This entry gives the calculated band gap, electron affinity and ionisation energy for 9 single layers, obtained with HSE06 in VASP 6.6.1. Before these calculations, a relaxation with rVV10 fixed the crystal structures.

```
crystal     band gap (eV)  electron affinity (eV)  ionisation energy (eV)
Bi4Se3S3              1.7                   4.184                   5.838
BN                    5.7                   1.004                   6.655
GeSnBi4Te8            1.1                   4.296                   5.356
HfIn2Se3              1.0                   3.409                   4.427
WTe2                  1.5                   3.523                   5.016
GeS                   2.4                   3.008                   5.456
Sb4Se3S3              1.4                   4.226                   5.610
SnS                   2.2                   2.883                   5.040
BAs                   1.2                   4.031                   5.235
```

As a rule, the electron affinity is smaller where the band gap is larger, with some exceptions. One exception involves Bi4Se3S3 and HfIn2Se3. The band gap of Bi4Se3S3 (1.7 eV) exceeds that of HfIn2Se3 (1.0 eV), while its electron affinity (4.184 eV) is larger than that of HfIn2Se3 (3.409 eV).